The following table lists 15 films that contain magnesium together with their surface energy and mean nearest-neighbour distance, values that were obtained from rigid-ion Morse calculations carried out in LAMMPS.

```
crystal         crystal structure    film  surface energy (J/m²)  mean nearest-neighbour distance (Å)
MgSiO3(001)                  C2/m  22.1 Å                   1.59                                1.682
MgGeO3(001)                  C2/m  11.8 Å                   1.13                                1.834
MgZn2O3(11-20)               P3m1   4.9 Å                   1.29                                1.912
MgTiO3(0001)                  R-3   9.2 Å                   1.10                                1.932
MgZn3O4(11-20)               P3m1   8.2 Å                   1.27                                1.937
MgZn5O6(10-10)               P31m   9.7 Å                   1.28                                1.938
MgSnO3(11-20)                 R-3   5.3 Å                   1.83                                1.980
Mg3Zn2O5(100)                C2/m  13.1 Å                   2.77                                2.010
MgO(10-10)               P6_3/mmc  15.2 Å                   1.08                                2.014
Mg4Zn3O7(001)                C2/m  13.4 Å                   1.59                                2.045
Mg5ZnO6(100)                 C2/m   9.0 Å                   2.00                                2.057
MgNiO2(11-20)                R-3m   4.5 Å                   2.08                                2.058
Li2MgZrO4(100)              I-4m2   8.4 Å                   1.35                                2.061
Mg2ZnO3(001)                 Immm  18.1 Å                   1.99                                2.075
Mg4ZnO5(110)               I4/mmm   4.2 Å                   1.07                                2.096
```

The mean nearest-neighbour distance offers little guidance as to the surface energy here, since the two show no clear connection across the table.